This table gathers the ionisation energy and minimum direct gap of 10 sheets that contain selenium, all computed at the r2SCAN level with GPAW 26.7.0. The crystal structures used here had previously been relaxed with PBE+D3(BJ).

```
crystal	form	ionisation energy (eV)	minimum direct gap (eV)
InSe	parallel, Se over Se	6.026	1.64
TiSeS	single layer	6.488	1.17
ZrSe2	4 layers	5.835	1.33
SnSe2	single layer	6.289	1.40
GaSe	4 layers	5.500	1.62
HfSe2	parallel, Se over a deeper Se	5.781	1.73
Al2SeS	2 layers	6.040	2.92
MoSe2	turned 180°, Se over Mo	5.261	1.60
Bi2Se3	2 layers	5.755	0.73
PtSe2	parallel, Se over a deeper Se	5.043	0.94
```

In this table, the ionisation energy and the minimum direct gap show no clear relation to each other. The minimum direct gap ranges from 0.73 eV for Bi2Se3 to 2.92 eV for Al2SeS. A close match in ionisation energy does not guarantee a close match in minimum direct gap. HfSe2 and Bi2Se3 lie at 5.781 eV and 5.755 eV in the one, yet at 1.73 eV and 0.73 eV in the other.